**Calculated density of states near the Fermi level, volume per atom and formation energy of crystals that contain nitrogen**

The following table holds calculated values. It gives the density of states near the Fermi level, volume per atom and formation energy for 9 crystals that contain nitrogen. The calculations used LAK in VASP 6.6.1. The column for mean atomic mass needs no calculation. It is taken from the chemical formula.

| crystal | DOS within 0.2 eV of the Fermi level (states/eV per atom) | volume per atom (Å³) | formation energy (eV/atom) | mean atomic mass (u) |
|---|---|---|---|---|
| Sr2N (R-3m) | 0.29 | 30.42 | -0.6449 | 63.08 |
| Zr3CN (R3c) | 0.73 | 15.39 | -1.0903 | 59.94 |
| AlBSbN (P3m1) | 0.07 | 14.89 | -0.1665 | 43.39 |
| Zr4BN3 (Pm-3m) | 0.30 | 12.96 | -1.5828 | 52.22 |
| Zr2NbCN2 (Imm2) | 0.31 | 12.22 | -1.3845 | 52.56 |
| HfTaN2 (P-6m2) | 0.52 | 11.54 | -1.3072 | 96.86 |
| ZrMoN2 (P6_3/mmc) | 0.23 | 11.33 | -0.9270 | 53.80 |
| MoN (NiAs type) | 0.48 | 10.31 | -0.3888 | 54.98 |
| VW2N3 (R32) | 0.54 | 9.83 | -0.5584 | 76.77 |

Crystals with a higher mean atomic mass mostly have a higher density of states near the Fermi level as well. Sr2N and Zr2NbCN2 form an exception. Sr2N has the higher mean atomic mass of the two, with 63.08 u against 52.56 u. Its density of states near the Fermi level, however, is lower, with 0.29 states/eV per atom against 0.31 states/eV per atom. Likewise, HfTaN2 has a higher mean atomic mass than Zr3CN, with 96.86 u against 59.94 u. Despite this, the density of states near the Fermi level of HfTaN2 is lower than that of Zr3CN, with 0.52 states/eV per atom against 0.73 states/eV per atom. Among these crystals, the density of states near the Fermi level is highest for Zr3CN (0.73 states/eV per atom). It is lowest for AlBSbN (0.07 states/eV per atom).